Calculated density and volume per atom across crystals that contain boron

For 9 crystals that contain boron, the density and volume per atom listed here were calculated with PET-OMat-S, using UPET. Unlike the other columns, the mean atomic mass comes from the formula, not from the calculations.

\begin{tabular}{lrrrr}
\hline
crystal & structure & mean atomic mass (u) & density (g/cm³) & volume per atom (Å³) \\
\hline
Cr3TlB4 & Pmmm & 50 & 8.153 & 10.28 \\
FeCoB & Cm & 42 & 7.858 & 8.85 \\
GaB2AsN2 & P3m1 & 32 & 5.071 & 10.60 \\
Al2BAs3 & I-4m2 & 48 & 3.969 & 20.19 \\
ScBP2 & P-3m1 & 29 & 3.245 & 15.06 \\
B2PN & Pmc2\_1 & 17 & 3.180 & 8.69 \\
MgAlB2C2 & Pmm2 & 16 & 2.507 & 10.70 \\
KBe2BO3F2 & R-3c & 17 & 2.277 & 12.47 \\
RbB2C6 & Amm2 & 20 & 2.209 & 14.96 \\
\hline
\end{tabular}

As a rule, the density tends to be higher where the mean atomic mass is higher. An exception appears with RbB2C6 and MgAlB2C2. Although RbB2C6 has the higher mean atomic mass (20 u against 16 u), its density of 2.209 g/cm³ is lower than the 2.507 g/cm³ of MgAlB2C2. A larger volume per atom explains why RbB2C6 is less dense than MgAlB2C2: its atoms take up 14.96 Å³, against 10.70 Å³, while their mean mass is the higher. The density ranges from 2.209 g/cm³ for RbB2C6 to 8.153 g/cm³ for Cr3TlB4.